# Crystals that contain aluminium, calculated formation energy, c-axis lattice thermal conductivity at 300 K and shear modulus

The following formation energy, c-axis lattice thermal conductivity at 300 K and shear modulus of 7 crystals that contain aluminium come from calculations I ran in VASP 6.6.1 with PBEsol.

| crystal | formation energy (eV/atom) | c-axis lattice thermal conductivity at 300 K (W/(m K)) | shear modulus (GPa) |
|---|---|---|---|
| ScAl5N6 (P3m1) | −1.484 | 37.3 | 87.49 |
| MgAlInO4 (R3m) | −2.501 | 16.3 | 67.34 |
| Al3As2P (I-4m2) | −0.474 | 35.1 | 41.46 |
| AlIn2P3 (I-4m2) | −0.314 | 23.2 | 35.91 |
| Al4Sb3As (R3m) | −0.163 | 22.2 | 30.40 |
| Al2GaSb3 (P3m1) | −0.113 | 27.8 | 29.53 |
| AlGa2In2Sb5 (I-4m2) | −0.086 | 7.7 | 25.37 |

On the whole, the shear modulus falls as the formation energy rises, though not for every pair. ScAl5N6 goes against this. Its formation energy is higher than that of MgAlInO4 (−1.484 eV/atom against −2.501 eV/atom), yet its shear modulus is higher (87.49 GPa against 67.34 GPa). The 3 crystals that contain antimony have a mean shear modulus of 28.43 GPa, against 58.05 GPa for the others.